# Calculated density and volume per atom for crystals that contain thorium

We calculate the density and volume per atom of 16 crystals that contain thorium with PBEsol in the unnamed code and collect the values in the table below.

| crystal | structure | density (g/cm³) | volume per atom (Å³) |
|---|---|---|---|
| ThB12 | Fm-3m | 5.6 | 8.3 |
| ThWB4 | Cmmm | 11.4 | 11.1 |
| Th2Co17 | R-3m | 10.4 | 12.4 |
| Th3YN4 | Pm-3m | 10.7 | 16.3 |
| ThRh2Si2 | I4/mmm | 9.8 | 16.7 |
| ThHfPd6 | P6_3/mmc | 13.0 | 16.7 |
| ThN | rock salt | 12.1 | 16.8 |
| ThCu2Ge2 | P4/nmm | 9.8 | 17.1 |
| ThPt5 | P6/mmm | 18.5 | 18.1 |
| ThAl2Au2 | P4/nmm | 11.4 | 19.8 |
| ThGaIr | P-62m | 13.7 | 20.0 |
| ThGe2 | Cmmm | 9.2 | 22.7 |
| ThPt | Cmcm | 14.8 | 23.9 |
| ThGa | R-3m | 9.5 | 26.3 |
| Th3Pb2 | P4/mbm | 12.1 | 30.5 |
| ThNa | Cmmm | 6.6 | 32.0 |

ThB12 shows the lowest density, 5.6 g/cm³, and ThPt5 the highest, 18.5 g/cm³. Across these crystals, the volume per atom does not follow the density in any clear way. Mean atomic mass divided by volume per atom gives the density. If the mass is in u and the volume in Å³, the result times 1.6605 is the density in g/cm³.